For 13 crystals that contain molybdenum, we calculated the density and mean nearest-neighbour distance with PBE, using VASP 6.6.1. The results are collected in the table below. Unlike the calculated values, the mean atomic mass comes from the formula rather than from the calculations.

```
crystal              density (g/cm³)  mean atomic mass (u)  mean nearest-neighbour distance (Å)
NbMo3 (P4/mmm)                  9.69                 95.19                               2.7579
WMo6 (C2/m)                    11.36                108.51                               2.7389
LuVMo2 (P2/m)                   9.94                104.45                               2.6593
K3Mo2Cl9 (P6_3/mmc)             2.66                 44.87                               2.6343
Cr2MoGe6 (C222)                 8.06                 70.64                               2.5913
TiNiWMoGe8 (Pm)                 8.21                 80.62                               2.5741
ZrCo6Mo (Pmm2)                  9.11                 67.60                               2.4802
CrMo5Si2 (P-4m2)                8.53                 73.49                               2.4793
Cr4MoAs4C (P3m1)                7.69                 61.56                               2.3582
Ti2Co2MoSi3 (Cmcm)              6.11                 49.23                               2.3466
Ta2MoS8 (Cmmm)                  4.21                 64.94                               2.3421
Ti2Mo2CN3 (P3m1)                7.01                 42.71                               2.1616
Ba2WMoO8 (I-4)                  5.39                 56.87                               1.9613
```

NbMo3 has the largest mean nearest-neighbour distance in the table, at 2.7579 Å, and Ba2WMoO8 has the smallest mean nearest-neighbour distance, at 1.9613 Å. The mean nearest-neighbour distance and the mean atomic mass largely go together in this set: a larger mean nearest-neighbour distance usually comes with a higher mean atomic mass. K3Mo2Cl9 and CrMo5Si2 run against this pattern. K3Mo2Cl9 has the larger mean nearest-neighbour distance (2.6343 Å vs. 2.4793 Å), and still its mean atomic mass, 44.87 u, is lower than the 73.49 u found for CrMo5Si2. LuVMo2 (2.6593 Å) and K3Mo2Cl9 (2.6343 Å) match closely in mean nearest-neighbour distance. Their mean atomic mass, however, is 104.45 u and 44.87 u, respectively.

Because PBE usually overestimates volumes by a small amount, the resulting densities are slightly too low. Calculations of this kind do not tell us whether all of these crystals can be made, and some of them exist only on paper.